The electron affinity, band gap and ionisation energy of 9 films that contain sulfur were calculated with PW91. The program was GPAW 26.7.0. The results are in the table. Before these calculations, the structures had been relaxed with PBE.

```
crystal	crystal structure	film	electron affinity (eV)	band gap (eV)	ionisation energy (eV)
WSBr(001)	F-43m	10.1 Å	3.954	0.719	4.7
Co2SbAsS2(001)	P2_1	17.2 Å	4.557	0.301	4.9
ZnCd2SeS2(010)	Imm2	6.2 Å	4.179	1.553	5.7
MgZn3Se2S2(11-20)	P3m1	10.0 Å	3.790	2.154	5.9
AgGaS2(110)	I-42d	6.1 Å	4.132	1.917	6.0
ZnCdSeS(11-20)	P3m1	6.2 Å	4.015	2.041	6.1
CdS(110)	zinc blende	4.2 Å	3.832	2.249	6.1
Mg2SeS(11-20)	P3m1	12.5 Å	3.383	2.987	6.4
Ga2S3(11-20)	R-3c	12.4 Å	5.332	1.214	6.5
```

Sort the crystals by band gap. The electron affinity then mostly falls. So a larger band gap tends to mean a smaller electron affinity. Not every pair follows the trend. Take ZnCd2SeS2(010) and WSBr(001), with a band gap of 1.553 eV and 0.719 eV. The electron affinity values are 4.179 eV and 3.954 eV. So the electron affinity of ZnCd2SeS2(010) is larger, against the trend. Of all the crystals, Ga2S3(11-20) has the largest electron affinity. It is 5.332 eV. At the other end stands Mg2SeS(11-20), with 3.383 eV.